Results for crystals of four elements: formation energy, mean nearest-neighbour distance and density of states near the Fermi level

In this experiment the formation energy, mean nearest-neighbour distance and density of states near the Fermi level of 8 crystals of four elements were computed with PBEsol, and VASP was used for all runs. The table collects the results.

```
crystal	structure	formation energy (eV/atom)	mean nearest-neighbour distance (Å)	DOS within 0.2 eV of the Fermi level (states/eV per atom)
PdPtSiSn	Pmc2_1	-0.554	2.46	0.244
HfFeNiSi2	Cccm	-0.778	2.34	0.548
Zn2CdTe2O	Cm	-0.556	2.25	0.058
TbNi2B2C	I4/mmm	-0.557	1.84	1.399
LaZrCoAu	Amm2	-0.303	2.61	0.874
Ta2W2CN	P2/m	-0.472	2.13	0.435
AlCoNiRe	P4mm	-0.293	2.49	0.777
InBH4S	F-43m	0.172	1.65	0.113
```

Of all crystals in the table, InBH4S has the highest formation energy, at 0.172 eV/atom, and HfFeNiSi2 the lowest, at -0.778 eV/atom. In these data the density of states near the Fermi level does not follow the formation energy in any evident way. Although PdPtSiSn (-0.554 eV/atom) and TbNi2B2C (-0.557 eV/atom) hardly differ in formation energy, the density of states near the Fermi level is 0.244 states/eV per atom for the first and 1.399 states/eV per atom for the second.